The minimum optical phonon frequency and volume per atom of 10 crystals of space group C2 that contain phosphorus were calculated with PBEsol in VASP, and the results are collected in the following table. Only the mean atomic mass does not stem from the calculations, since the formula already determines it.

```
crystal,min. optical phonon at Γ (cm⁻¹),mean atomic mass (u),volume per atom (Å³)
Nb6As5P,117.9,80,16.9
AlIn4As3P2,62.5,77,25.9
TaNb3P4,141.0,73,15.5
Nb3AsP2,132.5,69,16.1
Ga2In3P5,80.1,64,23.1
Al8Sb4As3P,55.8,60,25.5
AlAgAs2P2,41.3,58,20.4
Cu3PSe2S2,59.6,55,18.4
GaPSe2S2,53.5,54,23.7
Al2Ga2P3Cl3,79.3,39,19.9
```

There is a general tendency for the volume per atom to be smaller in crystals whose minimum optical phonon frequency is higher, even if not every pair follows it. A case that runs against it is AlIn4As3P2, whose minimum optical phonon frequency of 62.5 cm⁻¹ exceeds the 41.3 cm⁻¹ of AlAgAs2P2, while its volume per atom of 25.9 Å³ is larger than the value for AlAgAs2P2, 20.4 Å³.